This table covers 12 crystals that contain tellurium. Their band gaps were calculated in the unnamed plane-wave code at the HISS level. Before these calculations, the crystal structures were relaxed with r2SCAN. No calculation is needed for the mean atomic mass, which the formula fixes.

| crystal | band gap (eV) | mean atomic mass (u) |
|---|---|---|
| MgTe (P4_2/mnm) | 3.650 | 76.0 |
| Mg3ZnTe4 (P-43m) | 3.123 | 81.1 |
| BaNa2SiTe4 (I-42m) | 2.019 | 90.2 |
| Cu2GeTe3 (Imm2) | 0.000 | 97.1 |
| Cd3Te2Se (Imm2) | 1.712 | 111.9 |
| Zn2CdHgTe4 (R3m) | 1.376 | 119.3 |
| InTe (I4/mcm) | 0.457 | 121.2 |
| MgSnPb2Te4 (P2/m) | 0.503 | 133.5 |
| ZnSnPb2Te4 (P2/m) | 0.000 | 138.6 |
| Pt4GeTe5 (R-3m) | 0.000 | 149.1 |
| La2BiTe (I4_1/amd) | 0.000 | 153.6 |
| PbTe (NiAs type) | 0.531 | 167.4 |

As the band gap rises, the mean atomic mass mostly drops, though not in every case. Despite a band gap of 0.531 eV, larger than the 0.000 eV of Cu2GeTe3, PbTe has a mean atomic mass of 167.4 u, which is higher than the 97.1 u of Cu2GeTe3. Averaged over the 3 entries that contain magnesium, the band gap is 2.425 eV. For the rest it is 0.677 eV.